# Comparison of elastic constant C33, elastic constant C44, shear modulus and minimum optical phonon frequency across crystals of three elements

The table lists the elastic constant C33, elastic constant C44, shear modulus and minimum optical phonon frequency of 11 crystals of three elements, calculated with PBEsol in Quantum ESPRESSO 7.5.

```
crystal  structure  C33 (GPa)  C44 (GPa)  shear modulus (GPa)  min. optical phonon at Γ (cm⁻¹)
B4AsP3       I-42m        328     176.97                  154                           251.86
Al2CO         R-3m        407     107.30                  128                           145.99
Ti2SiN    P6_3/mmc        376     166.03                  124                           124.53
SrZnO2        R-3m        191       3.60                   14                           117.50
Sr2ZnN2     I4/mmm        184      22.41                   38                           110.13
YInN2         P3m1        103      45.13                   35                           104.03
BaAsH          R3m         43      24.82                   18                           101.19
Ga2BP3        P3m1        239      58.77                   65                            73.96
RbTlO2        R-3m        133      29.50                   30                            71.31
LiSbSe2       R-3m         62      24.59                   27                            62.23
MgCdTe2      P-4m2         48      17.44                   13                            40.77
```

No crystal in the table exceeds the minimum optical phonon frequency of B4AsP3, which is 251.86 cm⁻¹. None falls below that of MgCdTe2, which is 40.77 cm⁻¹. Where the minimum optical phonon frequency is higher, the elastic constant C33 is mostly higher too. An exception is Sr2ZnN2. With a higher minimum optical phonon frequency than Ga2BP3 (110.13 cm⁻¹ and 73.96 cm⁻¹), it has the lower elastic constant C33 (184 GPa and 239 GPa).